Crystals of space group R3m that contain oxygen, calculated band gap and effective electron mass

We calculated band gap and effective electron mass for 6 crystals of space group R3m that contain oxygen with WC. SIESTA was used for all runs. The results are listed below. The geometries used here come from a prior PBEsol relaxation.

| crystal | band gap (eV) | electron mass (mₑ) |
|---|---|---|
| MgScGaO4 | 3.20 | 0.4 |
| AlGaO3 | 2.64 | 0.3 |
| MgAlInO4 | 2.53 | 0.3 |
| Ga2CdO4 | 1.46 | 0.2 |
| MgGa4CdO8 | 1.38 | 0.2 |
| AlBiO3 | 0.72 | 1.3 |

The mean effective electron mass is 0.6 mₑ for crystals that contain aluminium, of which there are 3. For the rest it is 0.3 mₑ. We find no clear trend of the band gap with the effective electron mass in this set.